### Table of outward shift of the neighbours and maximum shift of a host atom: point defects in crystals that contain copper

The table below lists the outward shift of the neighbours and maximum shift of a host atom of 9 point defects in crystals that contain copper, all calculated with PET-OMat-S in UPET 0.3.1.

```
crystal      crystal structure                                             defect  mean outward shift of neighbours (Å)  max. shift of a host atom (Å)
Al5Co2Cu2Pt               P4mm         Co vacancy (site 2 of 2), cell of 39 atoms                                 -0.06                          0.071
YCu3Te3                    R-3                       Cu vacancy, cell of 27 atoms                                 -0.03                          0.279
CuPt                      R-3m                Cu-on-Pt antisite, cell of 32 atoms                                 -0.03                          0.031
Cu2SiTe3                  Imm2                Cu-on-Si antisite, cell of 30 atoms                                 -0.02                          0.079
ZnCu2O4                 I4_1/a                Zn-on-Cu antisite, cell of 28 atoms                                  0.11                          0.133
Hf2CoCu                 P4/mmm                Hf-on-Co antisite, cell of 32 atoms                                  0.11                          0.114
NiCuSe2                   P3m1  Se-on-Cu antisite (site 1 of 3), cell of 36 atoms                                  0.14                          0.424
CaCuF4                  I4/mcm                       Ca vacancy, cell of 23 atoms                                  0.24                          0.323
AlCuSiSe4                  I-4                Se-on-Si antisite, cell of 35 atoms                                  0.28                          0.299
```

The outward shift of the neighbours spans from -0.06 Å for the Co vacancy in Al5Co2Cu2Pt up to 0.28 Å for the Se-on-Si antisite in AlCuSiSe4. On the whole, outward shift of the neighbours and maximum shift of a host atom rise together here: a larger outward shift of the neighbours usually comes with a larger maximum shift of a host atom. The trend does not hold for the Hf-on-Co antisite in Hf2CoCu and the Cu vacancy in YCu3Te3. The Hf-on-Co antisite in Hf2CoCu has a larger outward shift of the neighbours than the Cu vacancy in YCu3Te3 (0.11 Å and -0.03 Å). Its maximum shift of a host atom of 0.114 Å is still smaller than the 0.279 Å of the Cu vacancy in YCu3Te3.